Crystals that contain hafnium and their calculated density, minimum direct gap and formation energy

This table covers 8 crystals that contain hafnium. For each crystal it gives the density, minimum direct gap and formation energy. The values come from calculations with PBE, run in VASP.

```
crystal             density (g/cm³)  minimum direct gap (eV)  formation energy (eV/atom)
NaLaHf2Se6 (Amm2)               5.7                     0.94                       -1.30
Zr2HfTiS8 (C222)                4.0                     0.16                       -1.36
Ca2HfO4 (Pbam)                  5.7                     3.85                       -3.28
LiLaHf3PbO9 (P3m1)              8.0                     3.59                       -3.02
ZrHfTi2O8 (P422)                6.4                     2.95                       -3.24
LiLaZrHfO6 (I-4)                6.3                     3.81                       -3.20
Hf2TiSiO8 (Cmm2)                7.1                     2.10                       -3.10
Sr2CaHf2O7 (I4mm)               6.5                     3.88                       -3.26
```

The table shows a tendency. The minimum direct gap mostly falls as the formation energy grows. NaLaHf2Se6 and Zr2HfTiS8 go against this tendency. The formation energy of NaLaHf2Se6 is higher, at -1.30 eV/atom against -1.36 eV/atom. Yet its minimum direct gap is larger, at 0.94 eV against 0.16 eV. 3 crystals in the table contain titanium. Their mean minimum direct gap is 1.74 eV. The mean for the other crystals is 3.21 eV. Not every crystal here has necessarily been made. The calculations cannot tell us which ones can be. Some exist only on paper.